## Films that contain sulfur: calculated ionisation energy and band gap

The table lists the ionisation energy and band gap of 7 films that contain sulfur, calculated with optB86b-vdW in VASP 6.6.1. All structures used here were relaxed beforehand with PBE.

```
crystal         crystal structure    film  ionisation energy (eV)  band gap (eV)
La2SO2(11-20)               P-3m1   4.1 Å                    4.77           2.62
SnPb2S3(010)               P2_1/m   8.4 Å                    4.80           1.34
Pb5TeS4(11-20)               R-3m   8.6 Å                    4.85           1.25
Sn2PbS3(10-10)              P-3m1  14.5 Å                    4.97           0.75
SnS(010)                     Pnma   8.0 Å                    5.22           1.03
Cd2SeS(11-20)                R-3m   4.0 Å                    5.50           0.97
Nb2S5(100)                     C2  19.5 Å                    6.38           0.63
```

Crystals with a larger band gap tend to have a lower ionisation energy. The trend does not hold for SnS(010) and Sn2PbS3(10-10). Although the band gap of SnS(010) is larger (1.03 eV compared with 0.75 eV), its ionisation energy is higher, at 5.22 eV against 4.97 eV. La2SO2(11-20) has the largest band gap in the table, and Nb2S5(100) has the smallest band gap.